## Worked example: densities of states near the Fermi level of crystals that contain mercury

The table below lists the calculated densities of states near the Fermi level of 9 crystals that contain mercury, obtained with PBEsol in FLEUR. All geometries come from an earlier relaxation with PBE. Keep in mind that the mean atomic mass follows from the formula alone.

| crystal | structure | DOS within 0.2 eV of the Fermi level (states/eV per atom) | mean atomic mass (u) |
|---|---|---|---|
| RbHgBr3 | cubic perovskite | 0.15 | 105.15 |
| AgHgO | P4/mmm | 0.40 | 108.15 |
| LiHgSnSb2 | P-4m2 | 0.31 | 113.95 |
| HgPd | P2_13 | 0.43 | 153.50 |
| MgVHg6 | P-6m2 | 0.65 | 159.85 |
| MgZrHg6 | P-6m2 | 0.51 | 164.88 |
| LaHg | CsCl type | 1.46 | 169.75 |
| CoHgPb4 | I422 | 0.95 | 181.39 |
| HgRhPb4 | I422 | 0.59 | 188.72 |

Of all entries, LaHg shows the highest density of states near the Fermi level (1.46 states/eV per atom), while RbHgBr3 shows the lowest (0.15 states/eV per atom). Mean atomic mass and density of states near the Fermi level tend to move together here, a higher mean atomic mass mostly coming with a higher density of states near the Fermi level. Compare HgRhPb4 with LaHg. With 188.72 u against 169.75 u, HgRhPb4 has the higher mean atomic mass, and still its density of states near the Fermi level is lower: 0.59 states/eV per atom against 1.46 states/eV per atom.